# Computed degree of spin polarisation near the Fermi level and maximum atomic spin moment in crystals that contain selenium

The table below lists the degree of spin polarisation near the Fermi level and maximum atomic spin moment of 12 crystals that contain selenium, all calculated with PBEsol in CP2K 2026.2. All calculations start from crystal structures that were first relaxed with PBE+D3(BJ).

```
crystal           degree of spin polarisation (%)  max. spin moment of an atom (μB)
VPtSe3S (P3m1)                                 76                             1.758
VSn2Se2S4 (P3m1)                               77                             1.490
VWSe2N2 (P4/mmm)                               29                             1.129
TaVSe4 (P-6m2)                                 21                             1.080
VWSe4 (P-6m2)                                  28                             1.022
VTeSe (P-6m2)                                  31                             0.985
VSeS (P6_3mc)                                  31                             0.909
VGaSe2S2 (P2/m)                                23                             0.581
ReTeSe (P-6m2)                                 11                             0.403
VGaSe2S2 (Pm)                                  14                             0.371
ReWSe3S (P3m1)                                 11                             0.249
TaReSeS3 (P3m1)                                 6                             0.111
```

In terms of degree of spin polarisation near the Fermi level, the table spans from TaReSeS3, at 6 %, up to VSn2Se2S4, at 77 %. Crystals with a higher degree of spin polarisation near the Fermi level tend to have a larger maximum atomic spin moment as well. An example of an exception is provided by VSeS and TaVSe4. The degree of spin polarisation near the Fermi level is higher for VSeS (31 %) than for TaVSe4 (21 %), but the maximum atomic spin moment is smaller for VSeS, at 0.909 μB against 1.080 μB. The 3 crystals that contain rhenium have a mean degree of spin polarisation near the Fermi level of 9 %, compared with 37 % for the rest.